For this numerical experiment the mean nearest-neighbour distance, density and formation energy of 10 crystals that contain tellurium were calculated with PW91, using GPAW, and the results are collected in the following table.

```
crystal     structure  mean nearest-neighbour distance (Å)  density (g/cm³)  formation energy (eV/atom)
Na2ScTe2F        Cmmm                                 2.61            3.916                     −1.5527
MoTeO6           P4mm                                 1.85            4.791                     −1.3520
Mg4TeSeS2        P3m1                                 2.52            2.886                     −1.2581
Zn4TeSeS2        P3m1                                 2.41            4.782                     −0.6691
ScAuTe2           R3m                                 2.77            6.105                     −0.6598
Cd4TeSeS2        P3m1                                 2.61            5.147                     −0.5786
CdHgTeSe         Pmm2                                 2.75            6.522                     −0.3708
NbTe4          P4/mcc                                 2.90            6.650                     −0.3260
Hg4TeSeS2        P3m1                                 2.65            7.355                     −0.1745
Cu2HgSiTe4      I-42m                                 2.62            6.254                     −0.1300
```

The density of Hg4TeSeS2, 7.355 g/cm³, is the highest in the set, whereas that of Mg4TeSeS2, 2.886 g/cm³, is the lowest. On the whole, the formation energy is higher where the density is higher, even if not every pair of crystals follows this pattern. One pair that departs from this trend is NbTe4 and Cu2HgSiTe4. Although the density of NbTe4 is higher (6.650 g/cm³ compared with 6.254 g/cm³), its formation energy of −0.3260 eV/atom is lower than the −0.1300 eV/atom found for Cu2HgSiTe4. In Zn4TeSeS2 4.782 g/cm³, Cd4TeSeS2 5.147 g/cm³, Hg4TeSeS2 7.355 g/cm³, where only one element changes from one member of its group to the next, the density becomes larger step by step. The 3 crystals that contain mercury have a mean density of 6.710 g/cm³, while the remaining crystals average 4.897 g/cm³. For MoTeO6 the density is 4.791 g/cm³ and for Zn4TeSeS2 it is 4.782 g/cm³, so the two hardly differ, yet the formation energy amounts to −1.3520 eV/atom in the first case and −0.6691 eV/atom in the second. It is known that PW91 usually overestimates volumes a little, so the resulting densities are slightly too low.